Point defects in crystals that contain copper: outward shift of the neighbours and defect formation energy

Values: outward shift of the neighbours and defect formation energy of 17 point defects in crystals that contain copper, obtained from PBEsol calculations run in VASP.

```
crystal     crystal structure                                                                         defect  mean outward shift of neighbours (Å)  defect formation energy (eV)
NaCuO2                   Cmcm                                                    O vacancy, cell of 31 atoms                                −0.002                         1.958
KCu3O2                   R-3m                                                   Cu vacancy, cell of 23 atoms                                 0.310                        −0.262
Ba2CuO3                  Immm                                     O vacancy (next to 2 Cu), cell of 29 atoms                                 0.003                         2.234
Cu2O                 P4_2/nnm          Cu vacancy, +0.8% biaxial strain in the (001) plane, cell of 23 atoms                                −0.147                         0.528
NaCu4S4                 P-3m1                               S-on-Cu antisite (3-fold site), cell of 36 atoms                                 0.187                         1.931
ZnCu2GeTe4              I-42m   Cu-on-Ge antisite, −0.5% biaxial strain in the (001) plane, cell of 32 atoms                                −0.125                         0.437
CdCu2GeSe4              I-42m                                            Cu-on-Ge antisite, cell of 32 atoms                                −0.063                         1.037
AlGaCu2O4               P-3m1  Cu-on-Ga antisite, −1.2% biaxial strain in the (0001) plane, cell of 32 atoms                                 0.027                         3.418
Al4CuAu                  Cccm                                                   Au vacancy, cell of 35 atoms                                −0.126                         1.571
Cu3TeS3Cl                 R3m                                                   Cl vacancy, cell of 31 atoms                                 0.326                         2.212
AlCuMo2O8                  P2                                      O vacancy (site 2 of 4), cell of 23 atoms                                 0.105                         4.800
ZrCuSiAs               P4/nmm                                                   Cu vacancy, cell of 31 atoms                                −0.047                         0.133
VCu3S4                  I-42m                                     Cu vacancy (site 1 of 2), cell of 31 atoms                                −0.042                         0.986
AlInCu2O4                R-3m                                     O vacancy (next to 1 Cu), cell of 31 atoms                                −0.236                         3.727
ScInCu2O4               P-3m1                                      O vacancy (site 1 of 2), cell of 31 atoms                                −0.321                         3.957
Ni4CuAuSn2               R-3m                                            Cu-on-Au antisite, cell of 32 atoms                                −0.075                        −0.012
CuAgS                    Cmcm                                             S-on-Ag antisite, cell of 24 atoms                                 0.245                         0.652
```

These data show no clear trend of defect formation energy with outward shift of the neighbours. All defects are neutral. Energies refer to exchange of atoms with the pure elements.